Mean nearest-neighbour distances in a set of crystals that contain tantalum

Listed below are 10 crystals that contain tantalum together with their mean nearest-neighbour distances, as obtained from calculations with PBEsol in VASP. The column for mean atomic mass requires no calculation, since it is determined by the chemical formula.

\begin{tabular}{lrrr}
\hline
crystal & structure & mean nearest-neighbour distance (Å) & mean atomic mass (u) \\
\hline
TaNbBi2 & Imm2 & 2.85 & 173 \\
TaNb2Ru9 & Cmmm & 2.72 & 106 \\
ZrTa2NbN4 & P2/m & 2.19 & 75 \\
Ta2NiO6 & P4\_2/mnm & 1.99 & 57 \\
Na2Ta4O11 & R-3c & 2.04 & 56 \\
TaSi5Ge4C2 & Pm & 2.13 & 53 \\
YTaGe2O6 & Fm-3m & 2.17 & 51 \\
NaLiTa2O6 & R3 & 1.99 & 49 \\
Ca2TaGaN4 & P4mm & 2.02 & 48 \\
Ta2NbPO10 & Cm & 1.78 & 46 \\
\hline
\end{tabular}

The crystals TaNbBi2 and Ta2NbPO10 mark the two ends of the range in mean nearest-neighbour distance, with 2.85 Å and 1.78 Å, respectively. Crystals with a larger mean nearest-neighbour distance tend to have a higher mean atomic mass as well, although the relation is not strict. Against this tendency, YTaGe2O6 has a larger mean nearest-neighbour distance than Ta2NiO6 (2.17 Å and 1.99 Å) but a lower mean atomic mass (51 u and 57 u).